# Basal-plane Drude plasma energy, lattice parameter a and c-axis phonon-limited resistivity at 300 K of crystals of space group I-4m2

The table lists the basal-plane Drude plasma energy, lattice parameter a and c-axis phonon-limited resistivity at 300 K of 12 crystals of space group I-4m2, calculated with PBEsol in the unnamed plane-wave code.

```
crystal    basal-plane Drude plasma energy (eV)  a (Å)  c-axis phonon-limited resistivity at 300 K (μΩ cm)
AlCu2Pt                                   6.052  3.737                                                 4.8
TiNbAl2                                   3.442  3.851                                                21.7
TiAl2Ir                                   3.090  3.885                                                23.1
TiAl2Ag                                   4.198  3.887                                                22.7
HfPdRuSi2                                 4.217  3.901                                                15.1
VMoC                                      4.279  4.155                                               115.7
Ti2Mo2CN                                  3.511  4.198                                                81.9
WMoC                                      4.897  4.270                                                25.2
SrCuAgGe2                                 5.074  4.327                                                 7.9
BaMgGa3                                   4.263  4.500                                                44.1
BaMgAl3                                   4.207  4.573                                                36.5
BaMgIn3                                   4.244  4.781                                                52.4
```

The lattice parameter a does not follow the basal-plane Drude plasma energy in any clear way here. The mean basal-plane Drude plasma energy is 3.560 eV among the 4 crystals that contain titanium and 4.654 eV among the rest.